Computed distance to the site's neighbours, change in volume per atom and maximum gap near the Fermi level of selected point defects in crystals that contain nitrogen

This table contains calculated values of distance to the site's neighbours, change in volume per atom and maximum gap near the Fermi level for 10 point defects in crystals that contain nitrogen. All calculations were done in the unnamed code using HSE06.

```
crystal  crystal structure                      defect  mean distance to neighbours (Å)  change in volume (%)  max. gap near the Fermi level (eV)
ZrZnN2                P3m1  Ge-doped, cell of 36 atoms                            2.536                   3.2                               0.935
Mg2PN3              Cmc2_1                      25% Sb                            2.513                  11.5                               0.575
TaNO                P2_1/c                     12.5% P                            2.355                   5.8                               2.172
Mg2AsN3             Cmc2_1   P-doped, cell of 48 atoms                            2.149                   2.7                               3.505
CuCSN                  R3m  Sb-doped, cell of 32 atoms                            2.085                   3.3                               2.414
GaN              rock salt                    12.5% Co                            2.057                  -2.2                               1.542
Si3N4                 P31c  Pt-doped, cell of 28 atoms                            1.983                   2.8                               1.659
CuPN2                I-42d                    6.25% Mo                            1.893                   1.8                               1.812
Ge3N4               P6_3/m  Mn-doped, cell of 42 atoms                            1.847                   0.1                               1.538
CaPdBN              P4/nmm   C-doped, cell of 32 atoms                            1.418                   0.4                               0.290
```

The distance to the site's neighbours ranges from 1.418 Å for C-doped CaPdBN to 2.536 Å for Ge-doped ZrZnN2. Crystals with a larger change in volume per atom mostly also have a larger distance to the site's neighbours. This does not hold for TaNO with 12.5% P and Ge-doped ZrZnN2: TaNO with 12.5% P has the larger change in volume per atom of the two, 5.8 % compared with 3.2 %, while its distance to the site's neighbours of 2.355 Å is smaller than the 2.536 Å of Ge-doped ZrZnN2. CuPN2 with 6.25% Mo and GaN with 12.5% Co also deviate from the trend: CuPN2 with 6.25% Mo has the larger change in volume per atom (1.8 % against -2.2 %), but its distance to the site's neighbours is smaller (1.893 Å against 2.057 Å).